Crystals that contain arsenic compared by densities of states near the Fermi level

This table holds densities of states near the Fermi level for 9 crystals that contain arsenic. The values come from LDA calculations run in GPAW. All structures used here come from a prior relaxation with PBEsol. Mean atomic masses are listed for reference. They follow from the formula alone.

\begin{tabular}{lrr}
\hline
crystal & DOS within 0.2 eV of the Fermi level (states/eV per atom) & mean atomic mass (u) \\
\hline
AlGa2AsN4 (P-42m) & 0.156 & 37.17 \\
BaMgAsCl (P4/nmm) & 0.184 & 68.00 \\
SrAg2As2 (P4/nmm) & 0.305 & 90.64 \\
Rh4SbAs (R-3m) & 0.394 & 101.39 \\
In2SbAs (Pmm2) & 0.395 & 106.58 \\
Rh4SiAs (R-3m) & 0.521 & 85.77 \\
LuWAs3 (R-3c) & 0.633 & 116.72 \\
NiPtAs (P4/nmm) & 0.706 & 109.56 \\
HfCoAs (half-Heusler) & 1.086 & 104.12 \\
\hline
\end{tabular}

For the density of states near the Fermi level, the two ends of the table are AlGa2AsN4 at 0.156 states/eV per atom and HfCoAs at 1.086 states/eV per atom. There is a tendency for the mean atomic mass to be higher in crystals whose density of states near the Fermi level is higher. Compare Rh4SiAs with Rh4SbAs. With 0.521 states/eV per atom, Rh4SiAs has a higher density of states near the Fermi level than Rh4SbAs (0.394 states/eV per atom), and still its mean atomic mass of 85.77 u is lower than that of Rh4SbAs, which is 101.39 u.